Here are calculated values for 7 crystals that contain indium, covering mean nearest-neighbour distance, elastic constant C44 and elastic constant C12, obtained with PBEsol using GPAW 26.7.0.

| crystal | structure | mean nearest-neighbour distance (Å) | C44 (GPa) | C12 (GPa) |
|---|---|---|---|---|
| KGa2In | Heusler | 3.115 | 9.2 | 24.27 |
| In4Pt | Im-3m | 2.710 | 39.8 | 54.61 |
| In4Sb3P | P-43m | 2.674 | 29.4 | 38.29 |
| In3SbP2 | I-4m2 | 2.603 | 34.5 | 28.21 |
| Mg2InAgSe4 | I-42m | 2.579 | 20.2 | 46.66 |
| In4SbP3 | I-42m | 2.576 | 38.4 | 47.74 |
| Ga2InSbAs2 | P3m1 | 2.537 | 28.4 | 38.27 |

The elastic constant C12 spans from 24.27 GPa for KGa2In up to 54.61 GPa for In4Pt. Crystals with a higher elastic constant C12 tend to have a higher elastic constant C44 as well, though the trend is not strict. This does not hold for Mg2InAgSe4 and In3SbP2: the elastic constant C12 of Mg2InAgSe4 is higher (46.66 GPa compared with 28.21 GPa), but its elastic constant C44 is lower, 20.2 GPa against 34.5 GPa.